Germanium vacancies compared by maximum gap near the Fermi level and defect formation energy

The following table gives maximum gap near the Fermi level and defect formation energy for each of 10 germanium vacancies, as calculated at the PBE level in VASP.

| crystal | crystal structure | defect | max. gap near the Fermi level (eV) | defect formation energy (eV) |
|---|---|---|---|---|
| Si2GeN4 | Pm | Ge vacancy (site 1 of 2), cell of 27 atoms | 2.7 | 8.450 |
| Ge2N2O | Cmc2_1 | Ge vacancy, cell of 29 atoms | 1.4 | 9.527 |
| Ge3N4 | Fd-3m | Ge vacancy (4-fold site), cell of 27 atoms | 1.1 | 7.487 |
| Ge3SnO8 | Cmmm | Ge vacancy (site 1 of 2), cell of 23 atoms | 1.3 | 10.583 |
| MgGeP2 | I-42d | Ge vacancy, cell of 31 atoms | 0.9 | 2.755 |
| GeP | – | Ge vacancy (site 3 of 3), sheet, cell of 35 atoms | 0.3 | 1.638 |
| Mg2SiGeO6 | R3 | Ge vacancy, cell of 39 atoms | 3.5 | 9.892 |
| SiGe4SnN8 | R3m | Ge vacancy (4-fold site), cell of 27 atoms | 0.7 | 7.551 |
| Ge2SiN4 | Pm | Ge vacancy (site 1 of 4), cell of 41 atoms | 2.1 | 8.760 |
| Zr3Ge3N8 | C2 | Ge vacancy (site 2 of 2), cell of 27 atoms | 1.0 | 4.446 |

The largest maximum gap near the Fermi level in the table belongs to the Ge vacancy in Mg2SiGeO6, at 3.5 eV, and the smallest to the Ge vacancy in GeP, at 0.3 eV. There is a general tendency for the defect formation energy to be higher in crystals whose maximum gap near the Fermi level is larger. Against this trend, the Ge vacancy in Si2GeN4 has a larger maximum gap near the Fermi level than the Ge vacancy in Ge3SnO8 (2.7 eV versus 1.3 eV), and still the defect formation energy of the Ge vacancy in Si2GeN4 is lower: 8.450 eV against 10.583 eV. A further exception appears for the Ge vacancy in Zr3Ge3N8 and the Ge vacancy in SiGe4SnN8. Here the Ge vacancy in Zr3Ge3N8 has a larger maximum gap near the Fermi level, 1.0 eV compared with 0.7 eV, but a defect formation energy that is lower, 4.446 eV compared with 7.551 eV. The 4 crystals that contain silicon have a mean maximum gap near the Fermi level of 2.2 eV, the others one of 1.0 eV. All defects considered are neutral. Their energies are given for atoms exchanged with the pure elements.